This table brings together 6 crystals of space group F-43m that contain hydrogen and their band gap, density and lattice parameter a. The numbers come from PBE calculations run in VASP. We did not calculate the mean atomic mass. It is simply worked out from the chemical formula.

```json
[
  {"crystal": "BaGaCuH6", "band gap (eV)": 0.000, "density (g/cm³)": 4.270, "mean atomic mass (u)": 30.7, "a (Å)": 7.55},
  {"crystal": "BaInCuH6", "band gap (eV)": 0.000, "density (g/cm³)": 4.494, "mean atomic mass (u)": 35.7, "a (Å)": 7.81},
  {"crystal": "BaAlCuH6", "band gap (eV)": 0.000, "density (g/cm³)": 3.604, "mean atomic mass (u)": 26.0, "a (Å)": 7.55},
  {"crystal": "NaLiSiH6", "band gap (eV)": 1.545, "density (g/cm³)": 1.211, "mean atomic mass (u)": 7.1, "a (Å)": 7.06},
  {"crystal": "CsRbKScH6", "band gap (eV)": 2.889, "density (g/cm³)": 2.550, "mean atomic mass (u)": 30.8, "a (Å)": 9.30},
  {"crystal": "KBH4", "band gap (eV)": 6.192, "density (g/cm³)": 1.187, "mean atomic mass (u)": 9.0, "a (Å)": 6.71}
]
```

As a rule of thumb, the mean atomic mass tends to be higher where the lattice parameter a is larger. There are exceptions. NaLiSiH6 goes against this: its lattice parameter a is larger than that of KBH4 (7.06 Å against 6.71 Å), yet its mean atomic mass is lower (7.1 u against 9.0 u). No crystal here goes above the lattice parameter a of CsRbKScH6, which is 9.30 Å, or below that of KBH4, which is 6.71 Å.

Band gaps calculated with PBE are usually smaller than measured ones.